Below are mean nearest-neighbour distance and surface energy of 13 films that contain yttrium. All values were calculated with PET-OMat-S in UPET.

| crystal | crystal structure | film | mean nearest-neighbour distance (Å) | surface energy (J/m²) |
|---|---|---|---|---|
| BaYAs(100) | I4/mmm | 6.7 Å | 3.137 | 0.12 |
| YPb3(111) | Cu3Au type | 14.1 Å | 3.258 | 0.34 |
| NaYS2(11-20) | R-3m | 4.0 Å | 2.615 | 0.62 |
| Y2Sc2Si3(11-20) | P-6m2 | 11.8 Å | 2.661 | 0.93 |
| LiYS2(11-20) | R-3m | 5.8 Å | 2.575 | 0.97 |
| YSc(11-20) | WC type | 5.2 Å | 3.221 | 1.00 |
| YNi2P2(100) | I4/mmm | 5.7 Å | 2.343 | 1.40 |
| YTiGe(100) | P4/nmm | 8.0 Å | 2.758 | 1.45 |
| YNbBe2Si2(11-20) | P-3m1 | 3.7 Å | 2.374 | 1.88 |
| YB2(11-20) | P6/mmm | 11.5 Å | 2.066 | 1.88 |
| YFeNiSi2(100) | I-4m2 | 7.7 Å | 2.394 | 1.88 |
| YSc4N5(100) | C2/m | 18.8 Å | 2.181 | 2.68 |
| YB12(001) | Fm-3m | 11.2 Å | 1.773 | 3.34 |

Crystals with a larger mean nearest-neighbour distance mostly have a lower surface energy. An exception: YSc(11-20) has a larger mean nearest-neighbour distance than NaYS2(11-20) (3.221 Å against 2.615 Å), while its surface energy is higher (1.00 J/m² against 0.62 J/m²).